For 9 crystals of space group P-6m2, we collect here the density, mean nearest-neighbour distance and formation energy as calculated with AM05 using SIESTA.

| crystal | density (g/cm³) | mean nearest-neighbour distance (Å) | formation energy (eV/atom) |
|---|---|---|---|
| InAg2Au | 11.9 | 2.8921 | 0.0175 |
| Y2ScAlO6 | 4.5 | 2.0150 | -3.5224 |
| NbVN2 | 7.5 | 2.1110 | -1.4488 |
| Ag2AuPd | 13.2 | 2.8121 | -0.0354 |
| InCu9Sn2 | 8.7 | 2.5580 | 0.3376 |
| ScAlIn2O6 | 5.5 | 2.0107 | -2.4640 |
| ScV2IN2 | 6.1 | 2.1401 | -0.8991 |
| NbW2CN2 | 13.5 | 2.1833 | -0.7929 |
| ScV2BrN2 | 5.6 | 2.0923 | -1.1098 |

Broadly, crystals with a larger mean nearest-neighbour distance also tend to have a higher density. InAg2Au does not fit this tendency: its mean nearest-neighbour distance is larger than that of NbW2CN2 (2.8921 Å against 2.1833 Å), yet its density is lower (11.9 g/cm³ against 13.5 g/cm³).

Among these crystals, NbW2CN2 has the highest density at 13.5 g/cm³, while Y2ScAlO6 has the lowest at 4.5 g/cm³. Taken as a group, the 4 crystals that contain scandium show a mean density of 5.4 g/cm³. For the remaining crystals the mean is 11.0 g/cm³.